Lattice parameter a and density of crystals of the WC type that contain nitrogen

Below are lattice parameter a and density of 7 crystals of the WC type that contain nitrogen. All values were calculated in VASP with r2SCAN+rVV10.

| crystal | a (Å) | density (g/cm³) |
|---|---|---|
| BN | 2.4700 | 3.514 |
| VN | 2.7260 | 6.358 |
| WN | 2.8458 | 16.223 |
| MoN | 2.8600 | 9.069 |
| TaN | 2.9362 | 15.025 |
| InN | 3.2116 | 8.213 |
| YN | 3.3355 | 5.838 |

Across the table, density and lattice parameter a vary without a clear relation. YN has the largest lattice parameter a (3.3355 Å), BN the smallest lattice parameter a (2.4700 Å).